**Calculated density of states near the Fermi level and maximum shift of a host atom of point defects in crystals that contain carbon**

This table holds the density of states near the Fermi level and maximum shift of a host atom of 8 point defects in crystals that contain carbon. All values were computed in tblite at the GFN1-xTB level.

| crystal | crystal structure | defect | DOS within 0.4 eV of the Fermi level (states/eV per atom) | max. shift of a host atom (Å) |
|---|---|---|---|---|
| Si4Ge3C | P-43m | C-on-Ge antisite, cell of 32 atoms | 0.13 | 0.38 |
| TaSi4C5 | P3m1 | Si interstitial, cell of 41 atoms | 0.28 | 0.30 |
| Si4GeSnC4 | P3m1 | Si vacancy (site 1 of 4), cell of 29 atoms | 0.07 | 0.35 |
| Si3Ge4C | P3m1 | Ge-on-Si antisite (site 3 of 3), cell of 32 atoms | 0.16 | 0.05 |
| Si2GeC | R3m | Ge-on-C antisite, +0.5% biaxial strain in the (0001) plane, cell of 28 atoms | 0.20 | 0.36 |
| Ge5C | C2/m | C vacancy, cell of 23 atoms | 0.24 | 0.37 |
| NbSi3C4 | P3m1 | Si-on-Nb antisite, cell of 32 atoms | 0.32 | 0.25 |
| LiC6 | P6/mmm | Li vacancy, cell of 41 atoms | 0.18 | 0.02 |

Of the crystals in the table, the C-on-Ge antisite in Si4Ge3C has the largest maximum shift of a host atom, 0.38 Å, and the Li vacancy in LiC6 the smallest, 0.02 Å. The maximum shifts of a host atom do not follow the densities of states near the Fermi level in any clear way in these data.